Films that contain nickel compared by maximum atomic spin moment and density of states near the Fermi level

The following table brings together 12 films that contain nickel, with maximum atomic spin moment and density of states near the Fermi level for each, as calculated with WC in the program FLEUR. All values refer to crystal structures that were relaxed beforehand with PBEsol.

| crystal | crystal structure | film | max. spin moment of an atom (μB) | DOS within 0.2 eV of the Fermi level (states/eV per atom) |
|---|---|---|---|---|
| Mn2CoNi(110) | P4/mmm | 8.1 Å | 3.303 | 1.126 |
| Ni3Pd2(100) | – | 7 Å, Pd at the surface | 0.857 | 1.648 |
| FeNiPd(010) | Imm2 | 8.8 Å | 3.027 | 1.055 |
| Fe3Ni(010) | Cmmm | 3.9 Å | 2.744 | 1.215 |
| MnNi2Sb(110) | Heusler | 4.2 Å | 3.710 | 0.770 |
| Fe2CoNi(100) | Pmma | 3.5 Å | 2.849 | 1.429 |
| Fe2NiPt(110) | Pmmm | 8.5 Å | 2.853 | 0.873 |
| FeNiPt2(110) | – | 8 Å, Ni at the surface | 3.056 | 0.865 |
| Ni5Pd3Pt2(110) | – | 9 Å, Pt at the surface | 0.825 | 1.626 |
| Ni2Pt(110) | – | 7 Å, Pt at the surface | 0.718 | 1.768 |
| NiPd(10-10) | – | 9 Å, Ni at the surface | 0.848 | 1.770 |
| CoNi3(0001) | P6_3/mmc | 4.0 Å | 1.835 | 1.526 |

In most cases, the crystals with the higher density of states near the Fermi level turn out to be the ones with the smaller maximum atomic spin moment. Mn2CoNi(110) and Fe2NiPt(110) go against the tendency: Mn2CoNi(110) has the higher density of states near the Fermi level of the two (1.126 states/eV per atom against 0.873 states/eV per atom), while its maximum atomic spin moment is larger (3.303 μB against 2.853 μB).